Calculated values of densities of states near the Fermi level for crystals that contain nitrogen

For 7 crystals that contain nitrogen, I calculated the densities of states near the Fermi level with LDA as implemented in FLEUR MaX-R8.1. The results are collected in the following table. All calculations used structures that had previously been relaxed with PBE. The column with the mean atomic mass is determined by the formula of each crystal rather than by the calculations.

```
crystal   structure  mean atomic mass (u)  DOS within 0.2 eV of the Fermi level (states/eV per atom)
HfCrN          Cmmm                  81.5                                                       0.90
HfTiN2         Pmmn                  63.6                                                       0.38
ZrHfTiN3       P3m1                  59.9                                                       0.35
Ti4CN3         Cmmm                  30.7                                                       0.38
Cr2WMoN2       P4mm                  68.6                                                       0.55
ZrHfN2        P-6m2                  74.4                                                       0.27
HfTi3N4        Cmmm                  47.3                                                       0.42
```

- The lowest density of states near the Fermi level in this set is that of ZrHfN2 (0.27 states/eV per atom), and the highest is that of HfCrN (0.90 states/eV per atom).
- The density of states near the Fermi level and the mean atomic mass do not appear to be related in any clear way here.
- Of the crystals in the table, 4 contain titanium. Their mean density of states near the Fermi level is 0.38 states/eV per atom, while that of the others is 0.57 states/eV per atom.